Volume per atom, net spin moment per atom and formation energy of crystals of three elements

For 15 crystals of three elements I calculated volume per atom, net spin moment per atom and formation energy with PBE+U. The runs were done in VASP 6.6.1, and the results are in the table. Mean atomic mass comes from the formula alone, not from the calculations.

| crystal | mean atomic mass (u) | volume per atom (Å³) | net moment per atom (μB) | formation energy (eV/atom) |
|---|---|---|---|---|
| Eu3Fe2Sn3 (Cmcm) | 115.46 | 26.82 | 2.0 | -0.260 |
| GdPdPb2 (Cmcm) | 169.52 | 26.27 | 0.0 | -0.392 |
| Tl14Fe2O9 (P3) | 124.68 | 23.62 | 0.4 | -0.835 |
| EuAuAs2 (Cmce) | 124.69 | 23.12 | 0.0 | -0.544 |
| Gd2Al3Ge4 (Cmce) | 76.22 | 19.90 | 0.0 | -0.426 |
| Na6Fe2O5 (P4_2/mnm) | 25.36 | 16.03 | 0.0 | -1.500 |
| VI3O9 (P6_3) | 44.28 | 15.89 | 0.2 | -1.151 |
| Mn6PbO8 (Fm-3m) | 44.32 | 15.84 | 1.7 | -1.651 |
| Gd2Mn12As7 (P-6) | 71.34 | 14.81 | 0.6 | -0.362 |
| CaMn2O3 (P2_1/m) | 32.99 | 14.53 | 0.0 | -2.348 |
| EuMgF4 (Cmcm) | 42.04 | 14.26 | 1.2 | -3.948 |
| Na3Fe2F7 (I4/mmm) | 26.14 | 14.13 | 0.0 | -2.726 |
| RbMn3F12 (I4/m) | 29.89 | 12.54 | 0.6 | -2.264 |
| Fe2Co3O6 (Pnnm) | 34.95 | 11.78 | 0.0 | -1.262 |
| NiCu7O8 (R-3m) | 39.47 | 10.01 | 0.1 | -0.853 |

Crystals with a higher formation energy tend to have a higher mean atomic mass as well, though not without exceptions. Na6Fe2O5 and EuMgF4 do not fit the tendency. The formation energy of Na6Fe2O5 is higher (-1.500 eV/atom against -3.948 eV/atom), while its mean atomic mass is lower (25.36 u against 42.04 u). Gd2Mn12As7 and Tl14Fe2O9 are another exception: Gd2Mn12As7 has the higher formation energy (-0.362 eV/atom against -0.835 eV/atom), yet its mean atomic mass is lower (71.34 u against 124.68 u). Splitting the table, the 3 crystals that contain fluorine average -2.979 eV/atom in formation energy, against -0.965 eV/atom for all others. Formation energy ranges from -3.948 eV/atom for EuMgF4 to -0.260 eV/atom for Eu3Fe2Sn3.